# Screening of crystals that contain vanadium: density and mean nearest-neighbour distance

This table reports calculated density and mean nearest-neighbour distance for 9 crystals that contain vanadium. All values come from PBEsol calculations performed in VASP 6.6.1.

| crystal | density (g/cm³) | mean nearest-neighbour distance (Å) |
|---|---|---|
| VB2 (R-3m) | 4.90 | 1.87 |
| TaV3N4 (Pmm2) | 8.99 | 2.07 |
| VZn2Ge2 (Imm2) | 6.52 | 2.44 |
| Ta3Nb2VAs3P3 (C2) | 9.52 | 2.51 |
| VPbO3 (P4mm) | 7.66 | 1.93 |
| VCr2O6 (P4_2/mnm) | 4.90 | 1.88 |
| Nb2VN3 (P-3m1) | 7.85 | 2.13 |
| NbVCr2O8 (Pmmm) | 5.16 | 1.93 |
| NdV2PbO5 (P4/mmm) | 8.27 | 2.08 |

For most pairs of crystals in the table, the one with the higher density also has the larger mean nearest-neighbour distance. An exception is TaV3N4. Its density (8.99 g/cm³) is higher than that of VZn2Ge2 (6.52 g/cm³), yet its mean nearest-neighbour distance, 2.07 Å, is smaller than the 2.44 Å of VZn2Ge2.